### Table of distance to the site's neighbours, density of states near the Fermi level and maximum atomic spin moment for point defects in crystals that contain iron

The table below lists the distance to the site's neighbours, density of states near the Fermi level and maximum atomic spin moment of 10 point defects in crystals that contain iron, which I calculated with PBE in VASP.

```
crystal      crystal structure                                           defect  mean distance to neighbours (Å)  DOS within 0.4 eV of the Fermi level (states/eV per atom)  max. spin moment of an atom (μB)
AlFeCo2                 P4/mmm                                           25% Ge                             2.48                                                      0.491                               2.8
SrFeO2                  P4/mmm                                            25% P                             2.25                                                      0.531                               2.5
Fe2Co3                  I4/mmm                                           25% Zn                             2.49                                                      0.788                               2.7
FeCoNiPt                  Pmmm    25% Au, −1% biaxial strain in the (001) plane                             2.62                                                      0.808                               2.9
Fe3Ni4Pd4Pt                 Pm                                         12.5% Ag                             2.73                                                      0.924                               3.2
Fe                      I4/mmm  12.5% Ni, +3% biaxial strain in the (001) plane                             2.65                                                      0.933                               2.6
Fe3Co2Ni                 P-3m1                       Li-doped, cell of 36 atoms                             2.46                                                      0.956                               2.8
LuFe2              cubic Laves                       Mn-doped, cell of 24 atoms                             2.50                                                      0.970                               1.8
Fe2Pd3Pt3                 P4mm                                           25% Cu                             2.76                                                      1.009                               3.3
ErYFe4                   F-43m                       Lu-doped, cell of 24 atoms                             3.02                                                      1.473                               2.4
```

In this set, the distance to the site's neighbours is largest for Lu-doped ErYFe4 and smallest for SrFeO2 with 25% P. In general, the density of states near the Fermi level is higher where the distance to the site's neighbours is larger, though not in every case. The tendency does not hold for FeCoNiPt with 25% Au and Li-doped Fe3Co2Ni. The distance to the site's neighbours of FeCoNiPt with 25% Au is larger (2.62 Å, against 2.46 Å for Li-doped Fe3Co2Ni). Its density of states near the Fermi level is lower (0.808 states/eV per atom, against 0.956 states/eV per atom). The comparison of Fe3Ni4Pd4Pt with 12.5% Ag with Mn-doped LuFe2 gives another exception. The distance to the site's neighbours of Fe3Ni4Pd4Pt with 12.5% Ag, 2.73 Å, is larger than the 2.50 Å of Mn-doped LuFe2, whereas the density of states near the Fermi level of Fe3Ni4Pd4Pt with 12.5% Ag, 0.924 states/eV per atom, is lower than the 0.970 states/eV per atom of Mn-doped LuFe2. The distance to the site's neighbours of AlFeCo2 with 25% Ge (2.48 Å) is close to that of Mn-doped LuFe2 (2.50 Å), whereas the density of states near the Fermi level is 0.491 states/eV per atom for AlFeCo2 with 25% Ge and 0.970 states/eV per atom for Mn-doped LuFe2.